**Table of defect formation energy and maximum shift of a host atom for tin interstitials**

This table holds 14 tin interstitials. For each one it gives the defect formation energy and maximum shift of a host atom, as calculated with MACE-MPA-0 in MACE.

```
crystal,crystal structure,defect,defect formation energy (eV),max. shift of a host atom (Å)
SiSn,wurtzite,"Sn interstitial, cell of 37 atoms",1.7,3.75
Si3Ge2Sn,P3m1,"Sn interstitial, +1% biaxial strain in the (0001) plane, cell of 25 atoms",2.6,2.62
Cd2SnO4,Pbam,"Sn interstitial, cell of 29 atoms",4.0,2.31
Si3SnC4,P-43m,"Sn interstitial, cell of 33 atoms",6.7,2.19
AuSn4,C2/c,"Sn interstitial, cell of 31 atoms",1.3,2.15
Sn,diamond,"Sn interstitial, cell of 33 atoms",1.8,1.76
SrSn2As2,R-3m,"Sn interstitial, +1.6% biaxial strain in the (0001) plane, cell of 36 atoms",2.1,1.74
CoCu2SnS4,I-42m,"Sn interstitial, cell of 33 atoms",1.9,1.43
Si4SnC5,Cm,"Sn interstitial, cell of 31 atoms",10.1,1.40
Si2GeSn,R3m,"Sn interstitial, cell of 53 atoms",2.8,1.20
ZrHf2SnO8,I-42m,"Sn interstitial, cell of 25 atoms",8.2,1.09
Ba2TiSnO6,Fm-3m,"Sn interstitial, cell of 31 atoms",8.3,1.03
InAg6Sn,P4/mmm,"Sn interstitial, cell of 33 atoms",2.2,0.63
ZrTiSn2S8,C2/m,"Sn interstitial, cell of 25 atoms",-0.5,0.34
```

Knowing the maximum shift of a host atom of a crystal here does not tell us much about its defect formation energy.

We treat the defects as neutral. Atoms are exchanged with the pure elements in the energies given.